Listed below are 10 crystals of four elements together with their band gaps. The values come from optB88-vdW calculations performed in SIESTA. The crystal structures used here had previously been relaxed with r2SCAN. The mean atomic mass is not a calculated result but follows directly from the chemical formula.

```json
[
  {"crystal": "RbPb2AsBr2 (P-6m2)", "mean atomic mass (u)": 122.4, "band gap (eV)": 0.2},
  {"crystal": "Cu2PdPtO4 (P2/m)", "mean atomic mass (u)": 61.6, "band gap (eV)": 0.0},
  {"crystal": "Al2In4SbAs5 (Cm)", "mean atomic mass (u)": 84.1, "band gap (eV)": 0.0},
  {"crystal": "Hf2SiGeO8 (I-4)", "mean atomic mass (u)": 48.8, "band gap (eV)": 4.5},
  {"crystal": "Li4TaNb3O12 (R3)", "mean atomic mass (u)": 34.0, "band gap (eV)": 3.5},
  {"crystal": "Y6ScBN8 (P2/m)", "mean atomic mass (u)": 43.8, "band gap (eV)": 0.3},
  {"crystal": "LaYPt4Si4 (Cmmm)", "mean atomic mass (u)": 112.0, "band gap (eV)": 0.0},
  {"crystal": "TiSiSn2O8 (P3m1)", "mean atomic mass (u)": 36.8, "band gap (eV)": 2.9},
  {"crystal": "ZrSi2GeO8 (P3)", "mean atomic mass (u)": 29.0, "band gap (eV)": 4.8},
  {"crystal": "In4Au4SnSb3 (Amm2)", "mean atomic mass (u)": 144.3, "band gap (eV)": 0.0}
]
```

The mean atomic masses and band gaps broadly run against each other: where the mean atomic mass is higher, the band gap is mostly smaller. The trend does not hold for RbPb2AsBr2 and Cu2PdPtO4. Although the mean atomic mass of RbPb2AsBr2 is higher (122.4 u compared with 61.6 u), its band gap of 0.2 eV is larger than the 0.0 eV of Cu2PdPtO4.